We calculate volume per atom and effective electron mass for 14 crystals that contain oxygen with LDA, using Quantum ESPRESSO, and list them below.

| crystal | structure | volume per atom (Å³) | electron mass (mₑ) |
|---|---|---|---|
| HfTiSn2O6 | Fm-3m | 12.5 | 0.2 |
| ScGa2InO6 | R3 | 10.5 | 0.3 |
| RbLiO | P6_3/mmc | 14.2 | 0.4 |
| CaMg4O5 | Immm | 9.9 | 0.4 |
| ZrSiO4 | Pmmn | 9.8 | 0.4 |
| SrCaZr2O6 | P4/mmm | 13.6 | 0.5 |
| GaCuO2 | P6_3/mmc | 10.5 | 0.5 |
| SrO | rock salt | 16.2 | 0.5 |
| GeO2 | Ima2 | 18.4 | 0.5 |
| Ca2TiSnO6 | P4/mmm | 11.9 | 0.6 |
| HfGeO4 | P6_3mc | 24.4 | 0.7 |
| ZrHfO4 | Pmmn | 10.7 | 0.9 |
| Sr2ScNbO6 | Amm2 | 12.8 | 0.9 |
| TiO2 | C2/m | 11.5 | 1.9 |

The effective electron mass and the volume per atom show no clear relation here. The volume per atom is largest for HfGeO4, at 24.4 Å³, and smallest for ZrSiO4, at 9.8 Å³.